Results for crystals that contain silicon: densities of states near the Fermi level

The calculations used LDA as implemented in FLEUR. They were carried out for 9 crystals that contain silicon. The table gives the resulting densities of states near the Fermi level. Each crystal structure was first relaxed with PBE. The present values were calculated afterwards. The mean atomic mass was taken from the formula. The calculations do not affect it.

| crystal | mean atomic mass (u) | DOS within 0.2 eV of the Fermi level (states/eV per atom) |
|---|---|---|
| HfTiCoSi2 (I-4m2) | 68.3 | 1.181 |
| TiTaSi2 (P2_1/m) | 71.2 | 0.539 |
| Ta2CrSi6 (C222) | 64.7 | 0.398 |
| HfVMoSi6 (P2) | 54.9 | 0.356 |
| MoSiC2 (P6_3mc) | 37.0 | 0.356 |
| HfTiSi2 (P2_1/m) | 70.6 | 0.294 |
| PtSi (P2_13) | 111.6 | 0.241 |
| Pd3IrSi4 (Pm) | 78.0 | 0.239 |
| Si3Ge4Sn (R3m) | 61.7 | 0.062 |

In this table, the density of states near the Fermi level does not follow the mean atomic mass in any clear way. The mean density of states near the Fermi level is 0.671 states/eV per atom for the 3 crystals that contain titanium. For the rest it is 0.275 states/eV per atom. The density of states near the Fermi level ranges from 0.062 states/eV per atom for Si3Ge4Sn to 1.181 states/eV per atom for HfTiCoSi2.